Films that contain molybdenum: surface energy and mean nearest-neighbour distance

Here we look at 16 films that contain molybdenum. Their surface energy and mean nearest-neighbour distance were calculated with EAM in LAMMPS and are given in the table.

\begin{tabular}{lrrrr}
\hline
crystal & crystal structure & film & surface energy (J/m²) & mean nearest-neighbour distance (Å) \\
\hline
Ta2CoMo(110) & Heusler & 8.9 Å & 2.041 & 2.6613 \\
Pt2Mo(010) & Immm & 5.9 Å & 2.159 & 2.6873 \\
W2Mo(10-10) & CdI2 type & 11.6 Å & 2.987 & 2.6896 \\
W2Mo5(001) & C2/m & 15.7 Å & 2.574 & 2.6930 \\
WMo(001) & P2\_1/m & 15.4 Å & 3.119 & 2.6961 \\
Ta5CoMo4(110) & P4/mmm & 6.8 Å & 2.151 & 2.6989 \\
W4Mo(0001) & R-3m & 18.2 Å & 3.339 & 2.7035 \\
WMo3(110) & P4/mmm & 9.0 Å & 2.280 & 2.7065 \\
W3Mo2(100) & C2/m & 19.5 Å & 3.007 & 2.7082 \\
W2Mo3(100) & C2/m & 10.5 Å & 2.585 & 2.7136 \\
W5Mo2(100) & Fmmm & 6.4 Å & 2.840 & 2.7208 \\
TiMo2(010) & Fmmm & 4.6 Å & 1.905 & 2.7254 \\
TaWMo(100) & Fmm2 & 7.9 Å & 2.616 & 2.7288 \\
TaMo(100) & Cmmm & 6.5 Å & 2.493 & 2.7398 \\
TiMo(010) & Cmmm & 6.9 Å & 1.758 & 2.7530 \\
Ta3WMo2(110) & P4/mmm & 9.0 Å & 2.171 & 2.7530 \\
\hline
\end{tabular}

Knowing the mean nearest-neighbour distance of a crystal here tells us little about its surface energy. Among the crystals that contain tungsten, 10 in all, the mean surface energy is 2.752 J/m², while the remaining crystals average 2.084 J/m².